### Young's modulus and basal-plane thermal expansion coefficient at 300 K for crystals that contain carbon

This table holds calculated Young's modulus and basal-plane thermal expansion coefficient at 300 K for 8 crystals that contain carbon. The method is PBEsol, and the program is VASP.

| crystal | Young's modulus (GPa) | basal-plane thermal expansion coefficient at 300 K (×10⁻⁶/K) |
|---|---|---|
| ZrSiC2 (P3m1) | 141 | 6.21 |
| MoC (WC type) | 630 | 3.88 |
| Rb2PdC2 (P-3m1) | 39 | 36.37 |
| CO2 (I-42d) | 292 | 5.34 |
| NbC (NiAs type) | 390 | 4.79 |
| TaNbC2 (P-3m1) | 427 | 1.82 |
| RbSrCO3F (P-6m2) | 62 | 21.61 |
| HfTaC2 (P-3m1) | 423 | 4.98 |

As basal-plane thermal expansion coefficient at 300 K rises, Young's modulus mostly falls. MoC and TaNbC2 break the pattern. The basal-plane thermal expansion coefficient at 300 K of MoC is larger (3.88 ×10⁻⁶/K against 1.82 ×10⁻⁶/K), but its Young's modulus is higher (630 GPa against 427 GPa). The Young's modulus is highest for MoC, at 630 GPa, and lowest for Rb2PdC2, at 39 GPa.